Here we gather the calculated change in volume per atom, substitution energy and distance to the site's neighbours of 18 point defects in crystals that contain nitrogen. Every value was obtained with MACE-MPA-0 using MACE.

```
crystal	crystal structure	defect	change in volume (%)	substitution energy (eV)	mean distance to neighbours (Å)
B3PN2	P3m1	C-doped, cell of 24 atoms	1.83	1.581	1.6271
ScAl2N3	P6_3mc	Si-doped, cell of 36 atoms	-2.62	0.343	1.7683
Si3GeSn2N8	Pm	Al-doped, cell of 28 atoms	1.55	0.358	1.8807
Si5GeN8	R-3m	C-doped, cell of 28 atoms	0.98	2.680	1.8855
AlIn3Sb3N	R3m	C-doped, +1.2% biaxial strain in the (0001) plane, cell of 32 atoms	0.24	1.664	1.9863
GaN	wurtzite	Mn-doped, cell of 36 atoms	0.85	1.356	2.0269
CrWMo2N4	P-3m1	Mn-doped, cell of 32 atoms	-0.07	-0.036	2.0991
HfTi3N2	Amm2	O-doped, cell of 24 atoms	0.28	-1.685	2.1348
TaNb3N4	P-6m2	V-doped, cell of 32 atoms	-0.91	0.875	2.1884
HfTaNb2N4	P3m1	C-doped, cell of 32 atoms	0.32	1.667	2.2219
Ga3AlN4	P3m1	Ge-doped, cell of 32 atoms	4.88	5.061	2.2609
ZrTi4N5	I4/m	O-doped, cell of 30 atoms	0.55	-1.755	2.2700
Hf3TaNb2N6	P3m1	Zr-doped, cell of 48 atoms	0.13	0.204	2.2738
Zn3N2	Ia-3	Cd-doped, cell of 40 atoms	1.62	0.984	2.3059
YSc3InN5	R3m	O-doped, cell of 40 atoms	-0.20	-3.047	2.3374
ZrHfN2	Pmma	O-doped, cell of 32 atoms	0.07	-1.520	2.3465
GaInN2	P3m1	Si-doped, +0.75% biaxial strain in the (0001) plane, cell of 36 atoms	2.24	3.666	2.3538
CaMgC2N4	C2/m	Sr-doped, cell of 32 atoms	2.14	0.401	2.5584
```

Knowing the distance to the site's neighbours of a crystal in this table tells us little about its substitution energy, since the two are not related in any evident way. Although Ge-doped Ga3AlN4 and Zr-doped Hf3TaNb2N6 hardly differ in distance to the site's neighbours (2.2609 Å and 2.2738 Å), they are clearly apart in substitution energy, the values being 5.061 eV for Ge-doped Ga3AlN4 and 0.204 eV for Zr-doped Hf3TaNb2N6. The distance to the site's neighbours ranges from 1.6271 Å for C-doped B3PN2 up to 2.5584 Å for Sr-doped CaMgC2N4, so these two crystals mark the smallest and the largest distance to the site's neighbours in the table.